We compute the static permittivity and electronic permittivity of 9 crystals that contain calcium with PBE, using VASP, and collect the results in the table below. The mean atomic mass does not come from the calculations but follows directly from the formula.

\begin{tabular}{lrrrr}
\hline
crystal & structure & static relative permittivity & electronic relative permittivity & mean atomic mass (u) \\
\hline
CaMgHN & I4\_1md & 92 & 6.00 & 19.85 \\
CaReH9 & P6\_3/mmc & 28 & 4.32 & 21.40 \\
K2CaC2O6 & R-3m & 8 & 2.52 & 21.66 \\
CaMgF4 & Cmmm & 6 & 2.04 & 23.40 \\
CaHCl & P6\_3/mmc & 14 & 3.72 & 25.51 \\
Ca3CdF8 & Pm-3m & 9 & 2.37 & 32.05 \\
CaZnO2 & P3m1 & 11 & 4.13 & 34.36 \\
Ca3PCl3 & Pm-3m & 11 & 4.39 & 36.79 \\
Ba3CaF8 & Pm-3m & 10 & 2.34 & 50.34 \\
\hline
\end{tabular}

A higher static permittivity mostly goes with a higher electronic permittivity in this set. The trend does not hold for Ba3CaF8 and K2CaC2O6. Although the static permittivity of Ba3CaF8 is higher (10 against 8), its electronic permittivity is lower (2.34 against 2.52). We split the table into the 3 crystals that contain hydrogen and the others. Their mean static permittivity is 45 and 9, respectively.